Calculated density, volume per atom, elastic constant C33 and elastic constant C44 of crystals that contain aluminium

For 13 crystals that contain aluminium, the density, volume per atom, elastic constant C33 and elastic constant C44 were calculated with PET-OMat-S using UPET, and the results are collected in the following table.

\begin{tabular}{lrrrrr}
\hline
crystal & structure & density (g/cm³) & volume per atom (Å³) & C33 (GPa) & C44 (GPa) \\
\hline
LiAlS2 & I-42d & 2.0 & 20.1 & 65.0 & 35.59 \\
Al3In2Sb4P & R3m & 4.5 & 30.6 & 92.5 & 20.70 \\
AlGa6Sb7 & R3m & 5.1 & 30.1 & 96.5 & 26.69 \\
Al3Ni2Ag & P4/mmm & 6.3 & 13.5 & 154.2 & 68.95 \\
AlGa2PN2 & I-4m2 & 4.5 & 13.9 & 169.5 & 83.70 \\
AlCoCuPt & P4mm & 11.1 & 12.9 & 185.7 & 117.48 \\
NbAlAgRu & I-4m2 & 8.5 & 16.1 & 192.6 & 42.47 \\
Al6NiPt & P-6m2 & 5.5 & 15.6 & 199.9 & 21.89 \\
Ta2AlCu & P4/mmm & 11.8 & 15.9 & 209.3 & 106.43 \\
TiAl2Pd3 & P-3m1 & 7.7 & 15.1 & 236.9 & 37.11 \\
TaAlCoRu & P4mm & 10.8 & 14.1 & 301.8 & 85.92 \\
Al2Co5Pt & R-3m & 9.3 & 12.1 & 346.5 & 46.32 \\
AlGa2N3 & P-3m1 & 6.2 & 9.3 & 507.1 & 122.06 \\
\hline
\end{tabular}

- AlGa2N3 has the highest elastic constant C44 in the table, 122.06 GPa, and Al3In2Sb4P the lowest elastic constant C44, 20.70 GPa.
- On the whole, a larger volume per atom goes with a lower elastic constant C44 in this table.
- An exception to the tendency is found in Ta2AlCu and Al2Co5Pt, where the volume per atom is larger for Ta2AlCu (15.9 Å³ versus 12.1 Å³) while the elastic constant C44 of Ta2AlCu is higher (106.43 GPa versus 46.32 GPa).
- For Al6NiPt, the volume per atom is 15.6 Å³ and the elastic constant C44 is 21.89 GPa. For Ta2AlCu, the volume per atom is nearly the same at 15.9 Å³, while the elastic constant C44 is clearly different at 106.43 GPa.